Calculated c-axis lattice thermal conductivity at 300 K and maximum zone-centre phonon frequency without LO shift for crystals that contain gallium

For 7 crystals that contain gallium, the c-axis lattice thermal conductivity at 300 K and maximum zone-centre phonon frequency without LO shift were calculated with PET-OMat-S+D3(BJ) using UPET, and the results are collected below.

<table>
<tr><th>crystal</th><th>c-axis lattice thermal conductivity at 300 K (W/(m K))</th><th>max. phonon at Γ, no LO shift (cm⁻¹)</th></tr>
<tr><td>Ga4In3Sb7 (R3m)</td><td>6.13</td><td>213.08</td></tr>
<tr><td>Ga3As2P (I-4m2)</td><td>22.19</td><td>348.30</td></tr>
<tr><td>AlGaIn2As4 (P-4m2)</td><td>13.01</td><td>353.45</td></tr>
<tr><td>GaAs (wurtzite)</td><td>31.57</td><td>263.14</td></tr>
<tr><td>Ga3SbAs2 (I-4m2)</td><td>14.27</td><td>251.00</td></tr>
<tr><td>GaInBP3 (P3m1)</td><td>7.60</td><td>725.60</td></tr>
<tr><td>Al2GaP2N (I-4m2)</td><td>20.38</td><td>513.04</td></tr>
</table>

Looking at the c-axis lattice thermal conductivity at 300 K, Ga4In3Sb7 is at the low end of the table with 6.13 W/(m K) and GaAs at the high end with 31.57 W/(m K). The maximum zone-centre phonon frequency without LO shift and the c-axis lattice thermal conductivity at 300 K vary largely independently of each other across the table. On average, the c-axis lattice thermal conductivity at 300 K comes to 8.91 W/(m K) for the 3 crystals that contain indium and to 22.10 W/(m K) for the remaining ones.